# A table of lattice parameter c and effective hole mass for crystals of space group P-3m1 that contain hydrogen

For 6 crystals of space group P-3m1 that contain hydrogen, the lattice parameter c and effective hole mass given below were calculated with PBE in VASP.

| crystal | c (Å) | hole mass (mₑ) |
|---|---|---|
| SrMg2SnH8 | 7.313 | 0.69 |
| Sc2GaH9 | 6.517 | 0.69 |
| BaCaRe2H18 | 9.298 | 0.66 |
| Y2GaH9 | 6.948 | 0.61 |
| Ba2NaLiPd2H6 | 6.101 | 0.57 |
| Sr2H3I | 7.718 | 0.33 |

The lattice parameter c ranges from 6.101 Å for Ba2NaLiPd2H6 to 9.298 Å for BaCaRe2H18. The lattice parameter c and the effective hole mass show no clear relation in this table.